# Crystals that contain scandium and their band gaps

This page gathers band gaps for 9 crystals that contain scandium. None of these numbers are measured. They come from HSE03 calculations run in VASP 6.6.1. The crystal structures had been relaxed with r2SCAN before these calculations. The mean atomic mass does not come out of the calculations but follows from the chemical formula.

\begin{tabular}{lrrr}
\hline
crystal & structure & band gap (eV) & mean atomic mass (u) \\
\hline
Sc2GaInN4 & Pmm2 & 2.501 & 41.31 \\
KScZr2O6 & Amm2 & 4.825 & 36.25 \\
ScCuSeS & Pmm2 & 1.968 & 54.88 \\
ScF3 & ReO3 type & 8.434 & 25.49 \\
ScInBi2O6 & R3 & 3.893 & 67.37 \\
YSc2InO6 & R3 & 5.040 & 38.96 \\
Sc3AlN4 & Pmmm & 1.148 & 27.23 \\
Sc3AlN4 & C2/m & 1.141 & 27.23 \\
Sc3InN4 & I4/mmm & 1.403 & 38.21 \\
\hline
\end{tabular}

We do not see any clear link between mean atomic mass and band gap for these crystals. Among these crystals, ScF3 has the largest band gap (8.434 eV) and Sc3AlN4 (C2/m) the smallest (1.141 eV).